Calculated values of density, density of states near the Fermi level and volume per atom for 8 crystals of space group R-3m are collected in the table. The calculations used LDA in VASP. Mean atomic masses are taken from the formula and are not results of the calculations.

| crystal | density (g/cm³) | DOS within 0.2 eV of the Fermi level (states/eV per atom) | mean atomic mass (u) | volume per atom (Å³) |
|---|---|---|---|---|
| La2ZnAg4Pb | 9.482 | 0.411 | 123 | 21.495 |
| Ta4NbC5 | 13.435 | 0.341 | 88 | 10.837 |
| ZrWC2 | 11.138 | 0.283 | 75 | 11.147 |
| TiMo | 7.812 | 1.166 | 72 | 15.284 |
| CoPtO2 | 12.034 | 0.205 | 72 | 9.867 |
| AlNiCu6 | 8.680 | 0.400 | 58 | 11.166 |
| Nb2BC | 7.648 | 0.396 | 52 | 11.325 |
| CoRuSi4 | 5.610 | 0.352 | 45 | 13.435 |

The volume per atom and the density of states near the Fermi level tend to rise together: a crystal whose volume per atom is larger usually has a higher density of states near the Fermi level. Compare CoRuSi4 with AlNiCu6: CoRuSi4 has the larger volume per atom, 13.435 Å³ against 11.166 Å³, and still its density of states near the Fermi level (0.352 states/eV per atom) is lower than that of AlNiCu6 (0.400 states/eV per atom). Of the crystals in the table, La2ZnAg4Pb has the largest volume per atom, 21.495 Å³, and CoPtO2 the smallest volume per atom, 9.867 Å³.